The density of states near the Fermi level and formation energy of crystals of space group I4mm

For this report I calculated the density of states near the Fermi level and formation energy of 10 crystals of space group I4mm with PBE, using SIESTA, and the results are collected in the table.

| crystal | DOS within 0.2 eV of the Fermi level (states/eV per atom) | formation energy (eV/atom) |
|---|---|---|
| SrCaMoO4 | 0.362 | -2.60 |
| SrCaIrO4 | 0.475 | -2.05 |
| LaIrSi3 | 0.327 | -0.84 |
| ScIrSi3 | 0.318 | -0.63 |
| Pd4SiGe3 | 0.266 | -0.38 |
| Ta2NbSiC2 | 0.282 | -0.37 |
| CoNiRuSi6 | 0.396 | -0.34 |
| SrCo2SeC | 0.793 | -0.28 |
| Ni4SiGe3 | 0.321 | -0.22 |
| Ir4SiGe3 | 0.751 | -0.08 |

- Comparing the formation energy with the density of states near the Fermi level, I did not see a consistent pattern in these crystals.
- I found the highest density of states near the Fermi level for SrCo2SeC, at 0.793 states/eV per atom, while the lowest belongs to Pd4SiGe3, at 0.266 states/eV per atom.
- For the 7 crystals that contain silicon, I got a mean density of states near the Fermi level of 0.380 states/eV per atom, compared with 0.543 states/eV per atom for all other crystals in the table.